# Table: mean nearest-neighbour distance, ionisation energy, minimum direct gap and surface energy for films with (111) faces

We look at 6 films with (111) faces in this table. The columns hold the mean nearest-neighbour distance, ionisation energy, minimum direct gap and surface energy. Every value was calculated with GPAW 26.7.0 using LDA.

```
crystal        crystal structure    film  mean nearest-neighbour distance (Å)  ionisation energy (eV)  minimum direct gap (eV)  surface energy (J/m²)
Cs2SnCl6(111)              Fm-3m   5.8 Å                                 2.66                    6.97                      2.8                    0.1
Cs2GeCl6(111)              Fm-3m   5.7 Å                                 2.55                    6.72                      2.3                    0.1
Cs2TeCl6(111)              Fm-3m   5.8 Å                                 2.73                    6.10                      2.8                    0.1
SnF2(111)               fluorite  16.7 Å                                 2.32                    5.61                      3.1                    0.2
K2Se(111)           antifluorite   8.6 Å                                 3.22                    3.61                      2.1                    0.2
K2S(111)            antifluorite  16.6 Å                                 3.11                    3.50                      2.3                    0.2
```

The minimum direct gap and the mean nearest-neighbour distance tend to move in opposite directions in this table. A crystal with a larger minimum direct gap will most often have a smaller mean nearest-neighbour distance. A few may break the pattern. Here is a case that breaks the rule. Cs2TeCl6(111) has a minimum direct gap of 2.8 eV, Cs2GeCl6(111) one of 2.3 eV. So the minimum direct gap is larger for Cs2TeCl6(111). Its mean nearest-neighbour distance is 2.73 Å, though, and that is larger than 2.55 Å for Cs2GeCl6(111). For SnF2(111) the minimum direct gap is 3.1 eV. No crystal in the table goes above that. For K2Se(111) it is 2.1 eV, and none goes below.